### Crystals that contain titanium: formation energy and mean nearest-neighbour distance

The table below lists the formation energy and mean nearest-neighbour distance of 10 crystals that contain titanium. All values were calculated with PBE using GPAW 26.7.0.

<table>
<tr><th>crystal</th><th>structure</th><th>formation energy (eV/atom)</th><th>mean nearest-neighbour distance (Å)</th></tr>
<tr><td>ZrHfTi2N2</td><td>Pm</td><td>-1.223</td><td>2.1497</td></tr>
<tr><td>HfTi2VO8</td><td>Pm</td><td>-2.891</td><td>1.8480</td></tr>
<tr><td>Ti2NbMoSi8</td><td>C222</td><td>-0.526</td><td>2.5344</td></tr>
<tr><td>BaSr2Ti4PbO12</td><td>P4/mmm</td><td>-2.887</td><td>2.1409</td></tr>
<tr><td>HfTiN</td><td>Pmn2_1</td><td>-1.214</td><td>2.1472</td></tr>
<tr><td>TiAl2Co</td><td>P3m1</td><td>-0.153</td><td>2.5702</td></tr>
<tr><td>Ti2Ta2NbC5</td><td>Imm2</td><td>-0.780</td><td>2.1959</td></tr>
<tr><td>Ti4AlInP2</td><td>P-6m2</td><td>-0.723</td><td>2.5249</td></tr>
<tr><td>TiBi2S6</td><td>Fdd2</td><td>-0.410</td><td>2.2502</td></tr>
<tr><td>Ti2CdHg</td><td>Heusler</td><td>0.038</td><td>2.9025</td></tr>
</table>

Crystals with a higher formation energy tend to have a larger mean nearest-neighbour distance as well. We should not read too much into this tendency. For HfTiN the formation energy is -1.214 eV/atom and for ZrHfTi2N2 it is -1.223 eV/atom, so HfTiN has the higher formation energy. Its mean nearest-neighbour distance, however, is smaller, at 2.1472 Å against 2.1497 Å. Among the crystals in the table, Ti2CdHg has the highest formation energy (0.038 eV/atom), and HfTi2VO8 has the lowest formation energy (-2.891 eV/atom). If we take the 3 crystals that contain hafnium, their mean formation energy is -1.776 eV/atom. For the remaining crystals it is -0.777 eV/atom.